Mean nearest-neighbour distance and transverse speed of sound in crystals of space group I-4m2

This table covers 8 crystals of space group I-4m2. For each, it gives the mean nearest-neighbour distance and transverse speed of sound. We calculated them with LDA in SIESTA 5.4.2.

| crystal | mean nearest-neighbour distance (Å) | transverse speed of sound (km/s) |
|---|---|---|
| AlIn2N3 | 2.026 | 3.3 |
| Ga3AsN2 | 2.057 | 3.2 |
| Ga3As2P | 2.400 | 3.1 |
| In3AsN2 | 2.258 | 2.1 |
| Zn3Te2Se | 2.542 | 2.0 |
| Mg3Te2Se | 2.681 | 1.9 |
| Cd3Te2Se | 2.706 | 1.6 |
| Hg3Te2Se | 2.727 | 1.3 |

The mean nearest-neighbour distance is largest for Hg3Te2Se, at 2.727 Å. It is smallest for AlIn2N3, at 2.026 Å. Crystals with a larger mean nearest-neighbour distance mostly have a lower transverse speed of sound. Ga3As2P and In3AsN2 break the pattern. The mean nearest-neighbour distance is 2.400 Å for Ga3As2P and 2.258 Å for In3AsN2. The transverse speed of sound is 3.1 km/s for Ga3As2P and 2.1 km/s for In3AsN2, so that of Ga3As2P is higher.